### Results for crystals of space group Cm: transverse speed of sound, volume per atom and bulk modulus

Listed here are transverse speed of sound, volume per atom and bulk modulus for 8 crystals of space group Cm. They were obtained from calculations with VASP 6.6.1 at the PBEsol level.

```
crystal     transverse speed of sound (km/s)  volume per atom (Å³)  bulk modulus (GPa)
Ba2CuAgO3                                1.8                  21.2                48.3
Rb2KNaS6                                 1.9                  26.3                19.3
Mg6Sb3As                                 1.9                  24.6                46.8
Al2GaSb2N                                2.7                  21.0                73.7
Al2GaSb2As                               2.7                  27.0                58.5
Al2GaSb2P                                2.8                  25.8                62.1
Ga4InAs2P3                               3.0                  22.1                74.2
MgZnO2                                   3.2                  11.9               132.6
```

The transverse speed of sound ranges from 1.8 km/s for Ba2CuAgO3 to 3.2 km/s for MgZnO2. A higher bulk modulus mostly goes with a higher transverse speed of sound in this set.

The tendency does not hold for Ba2CuAgO3 compared with Rb2KNaS6. With a higher bulk modulus (48.3 GPa, against 19.3 GPa for Rb2KNaS6), Ba2CuAgO3 has a lower transverse speed of sound, 1.8 km/s against 1.9 km/s. The mean transverse speed of sound is 2.8 km/s over the 4 crystals that contain gallium and 2.2 km/s over all other entries.